The table lists the distance to the site's neighbours and change in volume per atom of 6 point defects in crystals that contain germanium, calculated with PET-OMat-S in UPET 0.3.1.

| crystal | crystal structure | defect | mean distance to neighbours (Å) | change in volume (%) |
|---|---|---|---|---|
| SiGe2Sn | R3m | 6.25% C | 2.2077 | −3.8 |
| Ge2SiN4 | Pm | O-doped, cell of 28 atoms | 1.9156 | 0.5 |
| CdCu2GeS4 | Pmn2_1 | P-doped, cell of 32 atoms | 2.3140 | 0.2 |
| Si3GeO8 | C2 | 6.25% N | 1.7759 | 0.7 |
| Si3Ge5 | Cm | 16.7% Sb | 2.6370 | 4.9 |
| La3ScGe3 | P-6m2 | Ti-doped, cell of 28 atoms | 2.6066 | −0.6 |

In this table the distance to the site's neighbours and the change in volume per atom show no clear relation. Si3Ge5 with 16.7% Sb and Ti-doped La3ScGe3 have nearly the same distance to the site's neighbours (2.6370 Å and 2.6066 Å) but clearly different values of change in volume per atom (4.9 % and −0.6 %).